For 6 gold vacancies in crystals that contain palladium we computed the outward shift of the neighbours and maximum shift of a host atom with EAM in LAMMPS, and the results are collected in the table.

```
crystal  crystal structure                                                      defect  mean outward shift of neighbours (Å)  max. shift of a host atom (Å)
Au2Pd               I4/mmm                                Au vacancy, cell of 26 atoms                                -0.026                          0.035
AuPd2                 Immm                                Au vacancy, cell of 26 atoms                                -0.030                          0.038
AuPd3           Cu3Au type                                Au vacancy, cell of 31 atoms                                -0.044                          0.044
AuPd                  R-3m                                Au vacancy, cell of 31 atoms                                -0.043                          0.050
Au3Pd               I4/mmm                  Au vacancy (site 1 of 2), cell of 31 atoms                                -0.039                          0.054
Au2PdPt               P2/m  Au vacancy (next to 6 Au, 2 Pd and 4 Pt), cell of 31 atoms                                -0.054                          0.087
```

Sorted from the largest maximum shift of a host atom to the smallest maximum shift of a host atom, the list starts with the Au vacancy in Au2PdPt at 0.087 Å and ends with the Au vacancy in Au2Pd at 0.035 Å. There is a tendency in the table: a larger maximum shift of a host atom mostly comes with a smaller outward shift of the neighbours. The tendency does not hold for the Au vacancy in Au3Pd and the Au vacancy in AuPd3. The maximum shift of a host atom of the Au vacancy in Au3Pd is larger, 0.054 Å compared with 0.044 Å, but its outward shift of the neighbours, -0.039 Å, is larger than that of the Au vacancy in AuPd3, -0.044 Å.